## Calculated density, formation energy and volume per atom for crystals of space group P1

Each of the 12 crystals of space group P1 in the table has its density, formation energy and volume per atom listed, as calculated with PBE in VASP.

```
crystal        density (g/cm³)  formation energy (eV/atom)  volume per atom (Å³)
TiGe3As4O2               4.324                     −0.5088                22.944
Ba4Sn3PbS8               4.612                     −1.3201                30.807
In2Cu2Te2SeS             5.517                     −0.3544                27.202
Si2GeSn3Se12             4.330                     −0.2562                30.519
Mg3ZnGe2Sn2N8            5.023                     −0.3575                13.079
Ta2Nb2As3P               9.679                     −0.6979                17.230
Sc2TaNbO8                6.042                     −3.0750                11.263
SiGeN2O                  3.640                     −1.0528                13.206
Cd2Pb2Te2SeS             6.836                     −0.4129                30.531
Ga7Sb3As3P               5.109                     −0.2506                25.748
MgCr2P2O10               3.431                     −2.1890                11.302
GaInAsP                  4.827                     −0.2759                24.978
```

Knowing the density of a crystal in this table tells little about its formation energy. No crystal here exceeds the density of Ta2Nb2As3P, which is 9.679 g/cm³, and none falls below that of MgCr2P2O10, which is 3.431 g/cm³.